Films with (001) faces that contain oxygen: surface energy and mean nearest-neighbour distance

Listed below are the surface energy and mean nearest-neighbour distance of 11 films with (001) faces that contain oxygen, as calculated in UPET 0.3.1 with PET-OMat-S.

```
crystal	crystal structure	film	surface energy (J/m²)	mean nearest-neighbour distance (Å)
RuO2(001)	rutile	4.6 Å	2.0	1.873
SnO2(001)	P4_2/mnm	6.4 Å	1.6	2.010
Al2O3(001)	C2/m	11.0 Å	1.5	1.778
SiGeO4(001)	P2_1	7.0 Å	1.4	1.634
TiO2(001)	I4_1/amd	14.3 Å	1.0	1.948
ZrGeO4(001)	I4_1/a	10.7 Å	0.8	1.850
Sr2VO4(001)	I4/mmm	6.3 Å	0.6	2.142
VO2(001)	C2/m	12.3 Å	0.6	1.829
LaAsO3(001)	P2_1/m	12.1 Å	0.4	1.941
LiO2(001)	Pnnm	6.6 Å	0.3	1.574
Ba2TiO4(001)	I4/mmm	13.5 Å	0.3	2.225
```

Among these crystals, the mean nearest-neighbour distance is largest for Ba2TiO4(001) (2.225 Å) and smallest for LiO2(001) (1.574 Å). For the crystals considered here, the mean nearest-neighbour distance and the surface energy vary largely independently of each other. In mean nearest-neighbour distance, RuO2(001) and ZrGeO4(001) are almost equal, at 1.873 Å and 1.850 Å. In surface energy, by contrast, they differ distinctly, at 2.0 J/m² and 0.8 J/m².